## Calculated electron affinity and band gap of films with (110) faces

This table collects our PBEsol results for the electron affinity and band gap of 13 films with (110) faces. We run all calculations in the unnamed code.

| crystal | crystal structure | film | electron affinity (eV) | band gap (eV) |
|---|---|---|---|---|
| Cs3AlF6(110) | Fm-3m | 13.0 Å | 1.35 | 5.15 |
| CsCl(110) | CsCl type | 11.5 Å | 0.96 | 4.49 |
| SrCl2(110) | fluorite | 7.3 Å | 1.55 | 4.41 |
| Y2Si2O7(110) | C2/m | 5.4 Å | 2.40 | 3.76 |
| ThCl4(110) | I4_1/amd | 17.9 Å | 4.48 | 3.68 |
| LaNbO4(110) | C2/c | 9.8 Å | 1.42 | 3.54 |
| Mg3Zn2O5(110) | I4/mmm | 6.4 Å | 2.81 | 2.18 |
| ZnBeTe2(110) | I-42d | 8.3 Å | 3.38 | 1.90 |
| ScN(110) | zinc blende | 6.8 Å | 2.06 | 1.60 |
| CuI(110) | zinc blende | 10.6 Å | 3.03 | 1.59 |
| GaAlAs2(110) | I-42d | 18.0 Å | 4.31 | 0.82 |
| CdPb4Te5(110) | I4/m | 14.2 Å | 3.89 | 0.60 |
| TiWSi2Ge2(110) | F222 | 4.1 Å | 4.33 | 0.00 |

In most cases, a larger band gap goes with a smaller electron affinity. ThCl4(110) and CuI(110) go against this tendency. The band gap of ThCl4(110) is larger (3.68 eV against 1.59 eV), yet its electron affinity is larger (4.48 eV against 3.03 eV).